Using MACE with MACE-MPA-0, we obtained the lattice parameter a, elastic constant C44 and Debye temperature of 15 crystals with the rock-salt structure, listed in the table below. Unlike the other columns, the mean atomic mass comes from the formula and not from the calculations.

| crystal | a (Å) | mean atomic mass (u) | C44 (GPa) | elastic Debye temperature (K) |
|---|---|---|---|---|
| NaCl | 5.7136 | 29.2 | 12 | 298.59 |
| TiN | 4.2398 | 30.9 | 132 | 857.15 |
| TiP | 4.9289 | 39.4 | 64 | 602.37 |
| BAs | 4.6651 | 42.9 | 70 | 541.57 |
| ZnS | 5.0925 | 48.7 | 56 | 399.69 |
| ZrN | 4.6096 | 52.6 | 103 | 607.54 |
| AlSe | 5.4554 | 53.0 | 17 | 299.53 |
| BaO | 5.5908 | 76.7 | 32 | 287.39 |
| TaC | 4.4698 | 96.5 | 182 | 571.89 |
| GaTe | 5.9213 | 98.7 | 19 | 214.21 |
| SnSe | 6.0457 | 98.8 | 10 | 201.88 |
| ScBi | 6.0217 | 127.0 | 25 | 230.91 |
| EuTe | 6.5259 | 139.8 | 17 | 193.40 |
| YBi | 6.3495 | 148.9 | 21 | 206.77 |
| LaBi | 6.6754 | 173.9 | 23 | 198.61 |

No crystal in the table exceeds the elastic constant C44 of TaC, and none falls below that of SnSe. Crystals with a larger lattice parameter a mostly have a lower elastic constant C44. Compare LaBi and NaCl: the lattice parameter a is 6.6754 Å for LaBi and 5.7136 Å for NaCl, while the elastic constant C44 is 23 GPa and 12 GPa. Against the tendency, the elastic constant C44 of LaBi is higher. The comparison of ScBi with AlSe gives one more exception. With 6.0217 Å, the lattice parameter a of ScBi is larger than the 5.4554 Å of AlSe, but the elastic constant C44 of ScBi is higher, 25 GPa against 17 GPa. Each step in ScBi 25 GPa, YBi 21 GPa, LaBi 23 GPa takes one element one period further down its group, yet the elastic constant C44 goes up at some steps and down at others.